Each row of the table below is one of 7 crystals of space group P2 that contain nitrogen. The columns give the lattice parameter b and lattice parameter a, which we calculated with PET-OMAD-S in UPET.

| crystal | b (Å) | a (Å) |
|---|---|---|
| Y2Sc2AlIn3N8 | 6.5539 | 5.6051 |
| Hf2Ti2CN | 6.1082 | 5.5064 |
| Sc6AlInN8 | 6.2980 | 5.4287 |
| Al2Ga2AsPN2 | 4.9612 | 5.0319 |
| Ta3Mo3C5N | 5.0648 | 4.0951 |
| Ta3Mo3C4N2 | 5.0485 | 4.0816 |
| Ta3Mo3CN5 | 4.9970 | 4.0656 |

Next we compared the lattice parameter a with the lattice parameter b. Crystals with a larger lattice parameter a mostly had a larger lattice parameter b as well, though not in every case. Not all crystals followed this. Compared with Ta3Mo3C4N2, Al2Ga2AsPN2 had a larger lattice parameter a, 5.0319 Å against 4.0816 Å, and still a smaller lattice parameter b, 4.9612 Å against 5.0485 Å. The lattice parameter b was largest for Y2Sc2AlIn3N8 at 6.5539 Å and smallest for Al2Ga2AsPN2 at 4.9612 Å. A calculation of this kind could not tell us whether all of these crystals can be made. Several of them exist only on paper.